Density of states near the Fermi level and Fermi velocity of elemental crystals

Calculated values of density of states near the Fermi level and Fermi velocity for 11 elemental crystals follow. Method: LDA (VWN). Program: FLEUR. Structures had been relaxed with r2SCAN before these calculations.

```
crystal,DOS within 0.2 eV of the Fermi level (states/eV per atom),mean Fermi velocity (×10⁵ m/s)
Sb (Pm-3m),0.5,15.67
Bi (Pm-3m),0.6,16.61
Ru (Fmm2),0.8,5.82
Nb (bcc),1.6,5.47
Sn (I4_1/amd),0.5,12.49
Cr (bcc),0.7,5.37
V (Fddd),1.3,3.96
Ru (R-3m),0.9,5.42
Mo (Fddd),0.8,5.08
Pd (hcp),2.5,2.47
Ti (hcp),1.2,2.56
```

Bi has the highest Fermi velocity in the table (16.61 ×10⁵ m/s), Pd the lowest Fermi velocity (2.47 ×10⁵ m/s). The Fermi velocity mostly falls as the density of states near the Fermi level rises, being lower in crystals whose density of states near the Fermi level is higher. Against this, Nb has a higher density of states near the Fermi level than Mo (1.6 states/eV per atom against 0.8 states/eV per atom) but a higher Fermi velocity (5.47 ×10⁵ m/s against 5.08 ×10⁵ m/s).